## Point defects in crystals that contain phosphorus: calculated outward shift of the neighbours, maximum atomic spin moment and defect formation energy

I calculated the outward shift of the neighbours, maximum atomic spin moment and defect formation energy of 7 point defects in crystals that contain phosphorus with r2SCAN in the unnamed plane-wave code and list the results in the table below.

```
crystal      crystal structure                                                     defect  mean outward shift of neighbours (Å)  max. spin moment of an atom (μB)  defect formation energy (eV)
Al5GaAs2P4                P3m1                  P vacancy (site 4 of 4), cell of 35 atoms                                  -0.2                             0.105                          4.65
Al6GaP7                     Cm                  P vacancy (site 6 of 7), cell of 41 atoms                                  -0.2                             0.152                          4.55
Ga2InP3                  I-4m2                               In vacancy, cell of 29 atoms                                  -0.3                             0.117                          4.18
Ti2AlNi2P                  R3m                 Ti vacancy (4-fold site), cell of 23 atoms                                   0.0                             0.001                          3.50
In7As5P2                   R3m                 As vacancy (site 2 of 5), cell of 41 atoms                                  -0.3                             0.067                          2.94
TiPBr                        –                        Br vacancy, sheet, cell of 35 atoms                                   0.2                             0.089                          2.79
Ga2In4As3P3                 Cm  P-on-Ga antisite (next to 1 As and 3 P), cell of 36 atoms                                   0.0                             0.000                          2.63
```

Crystals with a larger maximum atomic spin moment tend to have a higher defect formation energy as well. Compare the Br vacancy in TiPBr and the Ti vacancy in Ti2AlNi2P. The maximum atomic spin moment of the Br vacancy in TiPBr is larger (0.089 μB against 0.001 μB), but its defect formation energy is lower (2.79 eV against 3.50 eV), contrary to the tendency.

Defect energies are given for neutral defects, with atoms exchanged with the pure elements.